Below are the calculated formation energy and mean nearest-neighbour distance of 11 crystals of space group Cm. The calculations used PBEsol as implemented in the unnamed code.

```
crystal      formation energy (eV/atom)  mean nearest-neighbour distance (Å)
GaIn7Sb7N                        0.0249                                 2.61
Au2GeSe3                        -0.0014                                 2.47
In3Au2PdSn6                     -0.1172                                 2.80
W2MoSi5Ge                       -0.4218                                 2.59
Sc2AlBP4                        -0.5044                                 2.21
ZnAlCuSe3                       -0.6107                                 2.39
ScAlIn2N4                       -0.7445                                 2.00
HfMo2N3                         -0.9214                                 2.17
YAl3Ga2N6                       -1.0805                                 1.93
HfTiV2O8                        -2.8207                                 1.84
TiNbO4                          -2.8347                                 1.90
```

- The largest mean nearest-neighbour distance in the table belongs to In3Au2PdSn6 (2.80 Å), the smallest to HfTiV2O8 (1.84 Å).
- On the whole, mean nearest-neighbour distance and formation energy rise together in this table: where the mean nearest-neighbour distance is larger, the formation energy is mostly higher too.
- The tendency does not hold for In3Au2PdSn6 and GaIn7Sb7N. Although the mean nearest-neighbour distance of In3Au2PdSn6 is larger (2.80 Å compared with 2.61 Å), its formation energy of -0.1172 eV/atom is lower than the 0.0249 eV/atom of GaIn7Sb7N.
- For YAl3Ga2N6 and TiNbO4, the mean nearest-neighbour distance is nearly equal (1.93 Å against 1.90 Å), whereas the formation energy differs markedly (-1.0805 eV/atom against -2.8347 eV/atom).